Calculated density and mean nearest-neighbour distance of crystals of space group Pm that contain carbon

We consider 16 crystals of space group Pm that contain carbon. Their density and mean nearest-neighbour distance, given in the table, are results of MACE-MPA-0 calculations carried out in MACE. The mean atomic mass requires no calculation of the kind described above, since it is fixed by the formula.

| crystal | density (g/cm³) | mean atomic mass (u) | mean nearest-neighbour distance (Å) |
|---|---|---|---|
| Si11C | 2.376 | 26.75 | 2.223 |
| Si10SnC | 2.906 | 34.30 | 2.246 |
| Si6GeC | 2.935 | 31.64 | 2.161 |
| Si5Ge5C2 | 4.069 | 43.97 | 2.190 |
| Si4Sn3C | 4.466 | 60.06 | 2.252 |
| Ge6SnC | 5.497 | 70.81 | 2.254 |
| Si2Ge3SnPbC | 5.633 | 76.50 | 2.239 |
| Si4Ge3Sn3PbC5 | 5.668 | 59.60 | 2.086 |
| TiMoCN | 7.095 | 42.46 | 2.094 |
| TaSiC2 | 7.876 | 58.26 | 1.937 |
| NbMo2CN2 | 8.068 | 54.14 | 2.032 |
| Zr2HfMoC2N2 | 8.565 | 63.62 | 2.242 |
| ZrTaNbMo3C6 | 8.993 | 60.42 | 2.205 |
| TiTaVWC2 | 10.703 | 81.27 | 2.098 |
| ZrHf3C2N2 | 11.631 | 84.84 | 2.281 |
| Ta6AsCN4 | 13.320 | 102.39 | 2.117 |

The largest mean nearest-neighbour distance in the table belongs to ZrHf3C2N2 (2.281 Å), the smallest to TaSiC2 (1.937 Å). No consistent connection between the mean nearest-neighbour distance and the mean atomic mass can be discerned in these data. The crystals Si10SnC and Si2Ge3SnPbC have nearly the same mean nearest-neighbour distance (2.246 Å and 2.239 Å) but clearly different mean atomic masses (34.30 u and 76.50 u).